The table below lists the formation energy, effective electron mass, mean nearest-neighbour distance and density of 9 crystals of space group Pm, calculated with PBE in SIESTA.

```
crystal         formation energy (eV/atom)  electron mass (mₑ)  mean nearest-neighbour distance (Å)  density (g/cm³)
BaSrTi2O6                           -3.348                0.73                               2.0660             5.41
BaZr2PbO6                           -2.983                0.69                               2.1928             6.85
Mg6ZnCd3O10                         -2.197                0.25                               2.1719             5.38
Li6AsPO8                            -2.102                0.78                               1.7755             2.70
YBiH2O4                             -1.906                0.52                               1.6584             6.17
MgCd3SeS3                           -0.848                0.15                               2.5484             4.21
Zn8Te3Se2S3                         -0.566                0.11                               2.4730             4.83
Al3Ga2In3As6P2                      -0.374                0.05                               2.4905             4.41
HfGe5N8                             -0.274                0.23                               1.8816             5.67
```

The effective electron mass and the mean nearest-neighbour distance tend to move in opposite directions: a larger effective electron mass usually comes with a smaller mean nearest-neighbour distance. BaZr2PbO6 goes against this trend. Its effective electron mass is larger than that of HfGe5N8, 0.69 mₑ against 0.23 mₑ. Yet its mean nearest-neighbour distance is larger, 2.1928 Å against 1.8816 Å.

BaSrTi2O6 and YBiH2O4 form a further exception. The effective electron mass of BaSrTi2O6 is larger (0.73 mₑ versus 0.52 mₑ), while its mean nearest-neighbour distance (2.0660 Å) is larger than that of YBiH2O4 (1.6584 Å). MgCd3SeS3 shows the largest mean nearest-neighbour distance in the table (2.5484 Å), while the smallest belongs to YBiH2O4 (1.6584 Å).